# Crystals that contain barium: elastic constant C11, Poisson's ratio, elastic constant C12 and elastic constant C13

The following table gives calculated elastic constant C11, Poisson's ratio, elastic constant C12 and elastic constant C13 for 16 crystals that contain barium. The calculations used SevenNet-l3i5 and were carried out with SevenNet 0.13.0.

| crystal | structure | C11 (GPa) | Poisson's ratio | C12 (GPa) | C13 (GPa) |
|---|---|---|---|---|---|
| Ba2HfGeO6 | P4/mmm | 282 | 0.2287 | 88.3 | 91 |
| BaMnCu2 | P4/mmm | 54 | 0.2399 | 32.0 | 32 |
| Ba3HfTi2O9 | P-3m1 | 290 | 0.2484 | 96.2 | 91 |
| BaSr2Hf3O9 | P4/mmm | 328 | 0.2509 | 79.8 | 78 |
| Ba2SrZr3O9 | P4/mmm | 297 | 0.2583 | 77.5 | 76 |
| BaSrZr2O6 | P4/mmm | 301 | 0.2609 | 76.9 | 75 |
| BaCaHf2O6 | P4/mmm | 326 | 0.2699 | 83.6 | 78 |
| BaSrTiSnO6 | I-4 | 265 | 0.2738 | 76.7 | 104 |
| Ba3HfO5 | I4/mcm | 91 | 0.2842 | 24.9 | 46 |
| BaMg4Si3 | P4/mmm | 83 | 0.3083 | 34.6 | 37 |
| BaHfFe2O6 | R3 | 225 | 0.3111 | 93.5 | 53 |
| BaTiO3 | R3m | 214 | 0.3278 | 63.5 | 27 |
| BaSc2Si2O8 | P-3 | 102 | 0.3396 | 48.1 | 47 |
| Ba2CoNiSe4 | P4mm | 79 | 0.3450 | 49.7 | 24 |
| Ba2CdHgO4 | P4/mmm | 106 | 0.3641 | 35.9 | 19 |
| Ba2CuO2F | R-3m | 64 | 0.3728 | 41.5 | 32 |

As a tendency, the elastic constant C13 is lower for crystals whose Poisson's ratio is higher. One case that departs from this is BaSrTiSnO6, whose Poisson's ratio of 0.2738 exceeds the 0.2399 of BaMnCu2, while its elastic constant C13 of 104 GPa is higher than the 32 GPa of BaMnCu2. For the 6 crystals that contain hafnium, the Poisson's ratio averages 0.2655. The other crystals average 0.3090.